The table below lists the density and density of states near the Fermi level of 11 crystals of space group P4mm. I calculate all values with PBEsol in CP2K.

| crystal | density (g/cm³) | DOS within 0.2 eV of the Fermi level (states/eV per atom) |
|---|---|---|
| CaSnS3 | 3.2 | 0.173 |
| Pd3IrSi4 | 9.3 | 0.202 |
| Pd3PtSi4 | 9.1 | 0.215 |
| CoPt3Si2Ge2 | 12.1 | 0.233 |
| CoPd3Si2Ge2 | 8.5 | 0.243 |
| ZrNbPb2O6 | 8.1 | 0.349 |
| BaPd2AsP | 7.2 | 0.464 |
| Nb3Mo3C4 | 8.4 | 0.474 |
| HfRu2MoN2 | 11.3 | 0.762 |
| TiRu2MoN2 | 8.8 | 0.798 |
| TiTaNb2 | 9.9 | 1.595 |

I see no clear relation between the density of states near the Fermi level and the density in this table. Of all the crystals here, CoPt3Si2Ge2 comes out with the highest density (12.1 g/cm³), while CaSnS3 has the lowest (3.2 g/cm³).

This kind of calculation leaves open whether each of these crystals can be made, and a few of them exist only on paper.